A table of crystals that contain oxygen with Debye temperature and Young's modulus

So we have 12 crystals that contain oxygen. For each, the table shows the Debye temperature and Young's modulus, calculated with MACE-MPA-0. The code was MACE 0.3.16.

| crystal | structure | elastic Debye temperature (K) | Young's modulus (GPa) |
|---|---|---|---|
| TiGe2O6 | C2 | 318 | 46.8 |
| NaLiCu2O4 | P-1 | 439 | 92.1 |
| Lu2ScNbO7 | Cm | 343 | 103.0 |
| Si2As3PO14 | P1 | 632 | 183.6 |
| Mg2ZnCdO4 | P-4m2 | 395 | 95.5 |
| Hf2NbO6 | P-3m1 | 498 | 270.0 |
| TlCu7O4 | C2/m | 150 | 22.8 |
| ZrZnB2O6 | R-3 | 569 | 159.3 |
| ScAl2InO6 | R32 | 657 | 237.1 |
| ThHf2O6 | C2/m | 361 | 157.6 |
| BaSnO3 | R-3 | 304 | 86.7 |
| Ba2LuNbO6 | Fm-3m | 456 | 205.1 |

Now compare the Young's modulus with the Debye temperature. A higher Young's modulus mostly comes with a higher Debye temperature. Here's an exception. The Young's modulus of Lu2ScNbO7, 103.0 GPa, is higher than the 92.1 GPa of NaLiCu2O4. Even so, the Debye temperature of Lu2ScNbO7 is lower: 343 K, where NaLiCu2O4 has 439 K.

The Young's modulus of ZrZnB2O6 is 159.3 GPa. For ThHf2O6 it's 157.6 GPa. Almost the same. But the Debye temperature is 569 K for one and 361 K for the other. The Young's modulus runs from 22.8 GPa for TlCu7O4 up to 270.0 GPa for Hf2NbO6.